The distance to the site's neighbours, substitution energy and change in volume per atom of silicon-doped crystals that contain phosphorus

Here we look at 10 silicon-doped crystals that contain phosphorus. For each one, the table gives the distance to the site's neighbours, substitution energy and change in volume per atom, calculated with PET-OMat-S using UPET.

| crystal | crystal structure | defect | mean distance to neighbours (Å) | substitution energy (eV) | change in volume (%) |
|---|---|---|---|---|---|
| GaAlP2 | I-42d | Si-doped, cell of 32 atoms | 2.304 | 1.1 | −0.81 |
| LiMgP | half-Heusler | Si-doped, cell of 48 atoms | 2.618 | 2.7 | 0.58 |
| Al7Sb3As2P2 | R3m | Si-doped, cell of 42 atoms | 2.451 | 1.6 | 0.20 |
| Ga3SbAsP | P3m1 | Si-doped, cell of 24 atoms | 2.400 | 1.2 | 0.02 |
| GaIn3P4 | R3m | Si-doped, cell of 32 atoms | 2.372 | 1.0 | −0.20 |
| Al6AsP5 | Cm | Si-doped, cell of 36 atoms | 2.413 | 2.3 | 1.03 |
| Al3Ga3PN5 | P3m1 | Si-doped, cell of 36 atoms | 1.803 | 0.3 | −0.18 |
| In2SbP | P3m1 | Si-doped, +0.5% biaxial strain in the (0001) plane, cell of 36 atoms | 2.578 | 0.7 | −0.63 |
| LiP5 | Pna2_1 | Si-doped, cell of 24 atoms | 2.303 | 1.3 | 0.04 |
| Ga5As4P | Cm | Si-doped, cell of 50 atoms | 2.394 | 1.0 | −0.21 |

Crystals with a higher substitution energy mostly have a larger change in volume per atom as well. Here is one case that does not fit: the substitution energy is 1.1 eV for Si-doped GaAlP2 and 0.3 eV for Si-doped Al3Ga3PN5, while the change in volume per atom is −0.81 % for Si-doped GaAlP2 and −0.18 % for Si-doped Al3Ga3PN5, so Si-doped GaAlP2 has the smaller change in volume per atom of the two. We can split the table into two groups: 5 crystals that contain gallium, with a mean substitution energy of 0.9 eV, and the rest, with a mean of 1.7 eV.

A quick note on the defects: they are neutral, and the energies refer to atoms exchanged with the pure elements.